### Crystals that contain arsenic: Debye temperature, elastic constant C33 and bulk modulus

Here are 16 crystals that contain arsenic, and for each one we've got the Debye temperature, elastic constant C33 and bulk modulus, computed with r2SCAN using VASP. One caveat: whether all of these crystals can be made is not something this kind of calculation shows, and some exist only on paper.

```
crystal	elastic Debye temperature (K)	C33 (GPa)	bulk modulus (GPa)
InCdAsTe (R3m)	199.3	88.6	47.6
Mg4AsBr3Cl2 (P-62m)	223.8	80.3	34.4
In3SbAs2 (I-4m2)	226.7	73.9	52.0
In3SbAs2 (P3m1)	228.2	99.3	51.4
CdGeAs2 (I-42d)	267.9	81.2	61.3
In2CdSiAs4 (I-42m)	272.3	85.1	62.7
MgGeAs2 (I-42d)	303.9	74.8	60.2
Ga3SbAs2 (I-4m2)	312.0	104.3	65.0
GaIn2AsP2 (I-4m2)	314.1	106.7	69.6
Al2SbAs (R3m)	341.5	131.1	63.7
Al2SbAs (P-4m2)	343.5	99.6	64.5
TaAs (I4_1md)	369.9	261.4	188.1
Al3GaAs3P (R3m)	414.4	160.0	78.9
Al4GaAs3P2 (I-4m2)	440.2	126.7	81.5
Be2SiGeAs4 (I-4)	450.3	142.6	80.6
B2SbAs (P-4m2)	566.8	240.0	119.5
```

Of all the crystals listed, TaAs comes out with the highest elastic constant C33, 261.4 GPa, while In3SbAs2 (I-4m2) has the lowest, 73.9 GPa. In most cases, a crystal with a higher bulk modulus also has a higher elastic constant C33. One exception is CdGeAs2 against In3SbAs2 (P3m1): CdGeAs2 has the higher bulk modulus (61.3 GPa versus 51.4 GPa), but its elastic constant C33 is lower, 81.2 GPa versus 99.3 GPa.